Minimum optical phonon frequency, maximum zone-centre phonon frequency without LO shift and volume per atom of crystals of two elements from calculation

We calculated the minimum optical phonon frequency, maximum zone-centre phonon frequency without LO shift and volume per atom of 11 crystals of two elements with MACE-MPA-0, using MACE 0.3.16, and collect the results in the table below. The mean atomic mass is included for reference and is fixed by the formula, independent of the calculations.

\begin{tabular}{lrrrrr}
\hline
crystal & structure & mean atomic mass (u) & min. optical phonon at Γ (cm⁻¹) & max. phonon at Γ, no LO shift (cm⁻¹) & volume per atom (Å³) \\
\hline
PtPb4 & Ccce & 204.78 & 29.68 & 96.51 & 28.6 \\
Hg2Sn & antifluorite & 173.30 & 51.32 & 59.12 & 29.6 \\
AgW2 & Fmmm & 158.52 & 33.80 & 115.32 & 16.4 \\
Hf2Zn & I4/mmm & 140.79 & 104.34 & 141.25 & 19.7 \\
Nb3Pd4 & I4/mmm & 100.63 & 68.61 & 181.58 & 16.6 \\
Cu3Ir & P6\_3/mmc & 95.71 & 62.57 & 224.23 & 12.6 \\
W5N6 & P6\_3/mcm & 91.20 & -57.80 & 460.87 & 10.3 \\
LaCu2 & P6/mmm & 88.67 & 106.58 & 170.94 & 21.1 \\
InNi2 & C2/m & 77.40 & 93.78 & 213.71 & 14.1 \\
V3Co & Pm-3n & 52.94 & 73.37 & 177.24 & 12.4 \\
FeSi3 & Fm-3m & 35.02 & -69.60 & 298.80 & 12.2 \\
\hline
\end{tabular}

Among the crystals considered, W5N6 has the highest maximum zone-centre phonon frequency without LO shift (460.87 cm⁻¹), whereas Hg2Sn has the lowest maximum zone-centre phonon frequency without LO shift (59.12 cm⁻¹). A larger volume per atom is, for most of the crystals, accompanied by a lower maximum zone-centre phonon frequency without LO shift. Comparing LaCu2 and AgW2 shows a deviation from this behaviour, since LaCu2 combines a larger volume per atom (21.1 Å³ against 16.4 Å³) with a maximum zone-centre phonon frequency without LO shift that is higher (170.94 cm⁻¹ against 115.32 cm⁻¹). InNi2 and V3Co provide another counterexample, since InNi2 combines the larger volume per atom of the two (14.1 Å³ vs. 12.4 Å³) with a maximum zone-centre phonon frequency without LO shift that is higher than that of V3Co (213.71 cm⁻¹ vs. 177.24 cm⁻¹). Imaginary phonon frequencies appear in the table as negative values. A structure with even one of them is not stable in this form.